The following 8 crystals that contain gallium were calculated with LDA in FLEUR, and the table reports their band gaps. The geometries were taken from an earlier relaxation performed with PBEsol. The mean atomic mass given in the table is derived from the composition alone.

| crystal | band gap (eV) | mean atomic mass (u) |
|---|---|---|
| Li2AlGaO4 (C2/m) | 4.745 | 21.8 |
| Ga2O3 (C2/m) | 2.187 | 37.5 |
| ScGaCu2O4 (P-3m1) | 1.068 | 38.2 |
| GaN (rock salt) | 0.397 | 41.9 |
| Al2GaAsP2 (P3m1) | 1.107 | 43.4 |
| TiMnGa2 (Cmmm) | 0.000 | 60.6 |
| ZrGa3 (I4/mmm) | 0.000 | 75.1 |
| Ga2SbAs (P-4m2) | 0.000 | 84.0 |

Averaged over the 3 crystals that contain oxygen, the band gap is 2.667 eV. The remaining crystals average 0.301 eV. Taken as a whole, the entries with a larger band gap show a lower mean atomic mass in most cases. The trend does not hold for Al2GaAsP2 and ScGaCu2O4. Although the band gap of Al2GaAsP2 is larger (1.107 eV compared with 1.068 eV), its mean atomic mass of 43.4 u is higher than the 38.2 u of ScGaCu2O4.